The table below lists the minimum direct gap, surface energy and mean nearest-neighbour distance of 7 films that contain nickel, calculated with r2SCAN+rVV10 in the unnamed code.

| crystal | crystal structure | film | minimum direct gap (eV) | surface energy (J/m²) | mean nearest-neighbour distance (Å) |
|---|---|---|---|---|---|
| LaNiBi(110) | half-Heusler | 4.7 Å | 0.691 | 1.0 | 2.495 |
| HfNiGe(110) | half-Heusler | 8.2 Å | 0.348 | 2.6 | 2.437 |
| TiNiGe(110) | half-Heusler | 11.9 Å | 0.298 | 2.6 | 2.380 |
| SrNiO3(10-10) | P6_3mc | 4.6 Å | 1.827 | 0.9 | 1.988 |
| Y2ZnNiO6(11-20) | R-3 | 5.4 Å | 0.674 | 1.5 | 1.932 |
| BaNiF6(11-20) | R-3m | 11.0 Å | 1.934 | 0.4 | 1.894 |
| MgNiO3(0001) | R-3 | 4.5 Å | 1.894 | 1.4 | 1.861 |

The minimum direct gap is largest for BaNiF6(11-20) and smallest for TiNiGe(110), at 1.934 eV and 0.298 eV respectively. A larger minimum direct gap mostly goes with a lower surface energy in this table. The trend does not hold for every pair. MgNiO3(0001) has the larger minimum direct gap (1.894 eV against 0.691 eV), yet its surface energy is higher than that of LaNiBi(110) (1.4 J/m² against 1.0 J/m²). The 3 crystals that contain oxygen have a mean minimum direct gap of 1.465 eV. The others have a mean of 0.818 eV.